## Change in volume per atom and distance to the site's neighbours across a set of point defects in crystals that contain sulfur

Calculated values of change in volume per atom and distance to the site's neighbours for 10 point defects in crystals that contain sulfur are collected in the table. The calculations used PET-OMat-S+D3(BJ) in UPET.

| crystal | crystal structure | defect | change in volume (%) | mean distance to neighbours (Å) |
|---|---|---|---|---|
| PtSnS4 | P3m1 | 6.25% N | -3.3 | 2.15 |
| WSeS | P6_3mc | P-doped, cell of 24 atoms | -0.4 | 2.44 |
| HfSnS4 | Imma | Al-doped, cell of 24 atoms | -2.7 | 2.45 |
| ZrS2 | CdI2 type | Nb-doped, cell of 27 atoms | -2.3 | 2.49 |
| Hf2TiSe3S3 | P3m1 | 8.33% P | -0.6 | 2.55 |
| Hf3SeS5 | P3m1 | As-doped, cell of 36 atoms | 0.3 | 2.63 |
| W2Mo2Se5S3 | P3m1 | Sb-doped, cell of 36 atoms | 1.9 | 2.74 |
| Sn3Se5S | P3m1 | Bi-doped, cell of 36 atoms | 0.1 | 2.85 |
| HfPtSe2S2 | Pm | Br-doped, cell of 24 atoms | 0.8 | 2.85 |
| TiSnSeS3 | P3m1 | 5.56% Bi | 1.0 | 3.00 |

With 3.00 Å, TiSnSeS3 with 5.56% Bi has the largest distance to the site's neighbours in the table, while PtSnS4 with 6.25% N has the smallest, 2.15 Å. As a rule, a larger distance to the site's neighbours goes with a larger change in volume per atom in this table. Compare Nb-doped ZrS2 with P-doped WSeS: Nb-doped ZrS2 has the larger distance to the site's neighbours, 2.49 Å against 2.44 Å, and still its change in volume per atom (-2.3 %) is smaller than that of P-doped WSeS (-0.4 %). The distance to the site's neighbours hardly separates P-doped WSeS (2.44 Å) from Al-doped HfSnS4 (2.45 Å). Their change in volume per atom, however, does: -0.4 % for P-doped WSeS and -2.7 % for Al-doped HfSnS4.